### Computed mean nearest-neighbour distance and band gap of films with (110) faces that contain oxygen

Using LDA within SIESTA, we calculated the mean nearest-neighbour distance and band gap of 10 films with (110) faces that contain oxygen. The results are collected in the table.

\begin{tabular}{lrrrr}
\hline
crystal & crystal structure & film & mean nearest-neighbour distance (Å) & band gap (eV) \\
\hline
HfSiO4(110) & I4\_1/amd & 4.7 Å & 1.72 & 4.013 \\
Zr2Sn3O10(110) & – & 7 Å, Zr at the surface & 1.99 & 1.812 \\
Hf2Sn3O10(110) & – & 7 Å, Hf at the surface & 1.98 & 1.624 \\
MgZnO2(110) & P4/mmm & 8.5 Å & 2.09 & 1.613 \\
MgO(110) & rock salt & 4.5 Å & 2.05 & 1.266 \\
Mg3Zn2O5(110) & – & 7 Å, Zn at the surface & 2.04 & 1.030 \\
SnO2(110) & rutile & 13.5 Å & 2.03 & 0.642 \\
NbO(110) & Pm-3m & 6.9 Å & 1.98 & 0.000 \\
Mg3Ni2O5(110) & – & 7 Å, Ni at the surface & 2.00 & 0.000 \\
Nb2Sn3O10(110) & – & 7 Å, Nb at the surface & 1.94 & 0.000 \\
\hline
\end{tabular}

With mean nearest-neighbour distance values of 1.99 Å and 1.98 Å, Zr2Sn3O10(110) and NbO(110) are nearly matched, yet their band gap is 1.812 eV and 0.000 eV, respectively. The present results reveal no clear association between mean nearest-neighbour distance and band gap.